Maximum shift of a host atom, defect formation energy and outward shift of the neighbours of lithium vacancies in crystals that contain indium

For each of 6 lithium vacancies in crystals that contain indium, the table shows the maximum shift of a host atom, defect formation energy and outward shift of the neighbours. These are calculated values (PET-MAD-S 1.6, UPET 0.3.1).

```
crystal     crystal structure                                                               defect  max. shift of a host atom (Å)  defect formation energy (eV)  mean outward shift of neighbours (Å)
LiInAg2               Heusler                                         Li vacancy, cell of 31 atoms                           0.03                          1.41                                   0.0
LiIn2CuTe4                I-4  Li vacancy, +2% biaxial strain in the (001) plane, cell of 31 atoms                           0.16                          2.13                                  −0.2
LiIn                CsCl type                                         Li vacancy, cell of 31 atoms                           0.11                          0.93                                  −0.1
Li3In                  I4/mmm                           Li vacancy (site 2 of 2), cell of 31 atoms                           0.11                          0.98                                  −0.1
LiIn2Pt               Heusler                                         Li vacancy, cell of 31 atoms                           0.08                          0.33                                  −0.1
Li2InPd                 F-43m                 Li vacancy (next to 4 In and 4 Li), cell of 31 atoms                           0.17                          0.82                                  −0.1
```

As a rule, a larger maximum shift of a host atom comes with a smaller outward shift of the neighbours here, with some exceptions. The Li vacancy in Li2InPd and the Li vacancy in LiIn2CuTe4 run the other way. The maximum shift of a host atom of the Li vacancy in Li2InPd, at 0.17 Å, is larger than the 0.16 Å of the Li vacancy in LiIn2CuTe4, yet the outward shift of the neighbours of the Li vacancy in Li2InPd is larger, at −0.1 Å against −0.2 Å. The maximum shift of a host atom is largest for the Li vacancy in Li2InPd (0.17 Å) and smallest for the Li vacancy in LiInAg2 (0.03 Å). Each defect is neutral, and any atom that is added or removed comes from or goes to the pure element.